# Results for point defects in crystals that contain vanadium: density of states near the Fermi level, change in volume per atom and distance to the site's neighbours

For 16 point defects in crystals that contain vanadium, the table gives the density of states near the Fermi level, change in volume per atom and distance to the site's neighbours. These are calculated values, obtained with PBEsol in the unnamed code.

| crystal | crystal structure | defect | DOS within 0.4 eV of the Fermi level (states/eV per atom) | change in volume (%) | mean distance to neighbours (Å) |
|---|---|---|---|---|---|
| Mg2VO4 | spinel | Nb-doped, cell of 28 atoms | 0.3 | 2.270 | 1.86 |
| TiV3O8 | P2/m | 16.7% Sc | 0.4 | 3.902 | 2.06 |
| NbVO4 | I4_1md | 25% W | 0.4 | -0.384 | 1.95 |
| TiV3Al2C2 | P3m1 | Ge-doped, cell of 32 atoms | 0.5 | -0.399 | 2.80 |
| VC | rock salt | 6.25% Ti | 0.5 | 0.756 | 2.09 |
| VMoC | I-4m2 | 25% W | 0.7 | 0.065 | 2.05 |
| V3GeN | Cmcm | B-doped, cell of 30 atoms | 0.8 | 0.629 | 2.05 |
| VCo4Ni3Si4 | Pm | 12.5% Cu | 0.8 | 1.034 | 2.55 |
| Ti2VPt | Heusler | Zn-doped, cell of 32 atoms | 1.0 | 0.262 | 2.65 |
| VIr | P4/mmm | Ru-doped, cell of 32 atoms | 1.1 | -0.107 | 2.67 |
| VCo2Sn | Heusler | Bi-doped, cell of 32 atoms | 1.1 | 0.937 | 2.62 |
| V3Si | Pm-3n | 16.7% Cr | 1.1 | -2.218 | 2.68 |
| V3Pt | Pm-3n | Nb-doped, cell of 32 atoms | 1.2 | 1.167 | 2.81 |
| V3Sn | Pm-3n | 8.33% Mo | 1.3 | 0.809 | 2.86 |
| V | bcc | 12.5% Ti | 1.7 | 2.948 | 2.59 |
| ZrV2 | cubic Laves | 12.5% Hf | 1.7 | -0.177 | 3.02 |

If you sort the crystals by distance to the site's neighbours, the density of states near the Fermi level mostly increases along with it, though a few crystals break the pattern. One exception is Ge-doped TiV3Al2C2, with a distance to the site's neighbours of 2.80 Å and a density of states near the Fermi level of 0.5 states/eV per atom, compared with V with 12.5% Ti, with a distance to the site's neighbours of 2.59 Å and a density of states near the Fermi level of 1.7 states/eV per atom. Its distance to the site's neighbours is larger, but its density of states near the Fermi level is lower.